# Crystals of two elements: density of states near the Fermi level and Fermi velocity

This entry holds the density of states near the Fermi level and Fermi velocity of 11 crystals of two elements, as calculated with LDA (VWN) in FLEUR. All structures had first been relaxed using PBE. The mean atomic mass is fixed by the formula and is not an output of the calculations.

| crystal | structure | DOS within 0.2 eV of the Fermi level (states/eV per atom) | mean Fermi velocity (×10⁵ m/s) | mean atomic mass (u) |
|---|---|---|---|---|
| SnPb | I-4m2 | 0.59 | 11.7 | 163 |
| WMo2 | Fmmm | 0.56 | 7.6 | 125 |
| IrSi | CsCl type | 1.14 | 3.5 | 110 |
| Cu2Ir | CdI2 type | 0.73 | 4.1 | 106 |
| SiSn | I-4m2 | 0.42 | 12.1 | 73 |
| ZnNi | CsCl type | 0.60 | 4.8 | 62 |
| Co2Cu | P4/mmm | 1.50 | 2.3 | 60 |
| Mn3Ge | Cu3Au type | 1.23 | 1.8 | 59 |
| FeNi | P4/mmm | 0.68 | 4.3 | 57 |
| ZrN | NiAs type | 0.35 | 5.6 | 53 |
| NbC | rock salt | 0.37 | 8.0 | 52 |

Co2Cu has the highest density of states near the Fermi level here, at 1.50 states/eV per atom, and ZrN the lowest, at 0.35 states/eV per atom. There is a tendency for the density of states near the Fermi level to go down as the Fermi velocity goes up, with some exceptions. SnPb and ZrN go against this tendency. SnPb has the higher Fermi velocity (11.7 ×10⁵ m/s against 5.6 ×10⁵ m/s), yet its density of states near the Fermi level is higher (0.59 states/eV per atom against 0.35 states/eV per atom).